**Crystals that contain lead: calculated Fermi velocity and density of states near the Fermi level**

Calculations with SCAN in VASP provide the Fermi velocity and density of states near the Fermi level of the 8 crystals that contain lead compiled below. The calculations used structures previously relaxed with rev-vdW-DF2. The mean atomic mass follows from the formula alone and was not calculated.

```
crystal          mean Fermi velocity (×10⁵ m/s)  DOS within 0.2 eV of the Fermi level (states/eV per atom)  mean atomic mass (u)
SnPbPF (Amm2)                             4.877                                                      0.190                  94.0
GeSnPbC (R3m)                             5.162                                                      0.191                 102.6
SiPbSb2 (R3m)                             5.281                                                      0.261                 119.7
SnPbAsF (Amm2)                            5.381                                                      0.319                 105.0
SiPb2C (Pmm2)                             8.810                                                      0.321                 113.6
SnPbSbCl (Amm2)                           6.867                                                      0.333                 120.8
SiSnPbC (R3m)                             8.333                                                      0.356                  91.5
SnPbSbH (Amm2)                           10.711                                                      0.379                 112.2
```

SnPbSbH has the highest Fermi velocity in the table (10.711 ×10⁵ m/s), and SnPbPF the lowest Fermi velocity (4.877 ×10⁵ m/s). The data show a tendency for the Fermi velocity to be higher in crystals whose density of states near the Fermi level is higher. SnPbSbCl and SiPb2C depart from this tendency. SnPbSbCl has the higher density of states near the Fermi level (0.333 states/eV per atom against 0.321 states/eV per atom), yet its Fermi velocity (6.867 ×10⁵ m/s) is lower than that of SiPb2C (8.810 ×10⁵ m/s). SnPbAsF (0.319 states/eV per atom) and SiPb2C (0.321 states/eV per atom) are nearly matched in density of states near the Fermi level. Their Fermi velocity, by contrast, is 5.381 ×10⁵ m/s and 8.810 ×10⁵ m/s, respectively.